Below are effective electron mass and minimum direct gap of 17 crystals that contain sulfur. They come from LDA calculations run in GPAW. These calculations start from structures already relaxed with PBEsol.

| crystal | structure | electron mass (mₑ) | minimum direct gap (eV) |
|---|---|---|---|
| BeCdSeS | P3m1 | 0.139 | 0.87 |
| P2S5 | Fdd2 | 0.626 | 1.47 |
| MgZn3Hg2S6 | Cm | 0.125 | 0.78 |
| K6ZnS4 | P6_3mc | 0.329 | 1.86 |
| SrCdS2O8 | Amm2 | 0.527 | 3.24 |
| Zn3BeS4 | P3m1 | 0.202 | 2.47 |
| Ba2TaBiS6 | Fm-3m | 0.584 | 0.98 |
| CuAg3S2 | Ibam | 0.229 | 1.38 |
| ZnPb3Se2S2 | P3m1 | 0.465 | 1.36 |
| ZnPbSeS | P3m1 | 0.556 | 1.11 |
| Al2S3 | R3 | 0.247 | 1.79 |
| Zn2Be2SeS3 | P3m1 | 0.236 | 2.78 |
| GePbSeS | Pmc2_1 | 0.216 | 0.88 |
| LiAg3S2 | Ibam | 0.288 | 1.39 |
| K2S | antifluorite | 0.349 | 2.14 |
| TiSnPb2S6 | Amm2 | 1.126 | 1.19 |
| SiGeS4 | I-4 | 0.774 | 2.45 |

- For the effective electron mass, MgZn3Hg2S6 marks the low end of the table and TiSnPb2S6 the high end.
- Between the effective electron mass and the minimum direct gap, this table shows no clear connection.
- The mean effective electron mass is 0.192 mₑ among the 3 crystals that contain beryllium. It is 0.460 mₑ among the others.

These results do not tell us whether every crystal here can be made. Some of them exist only on paper.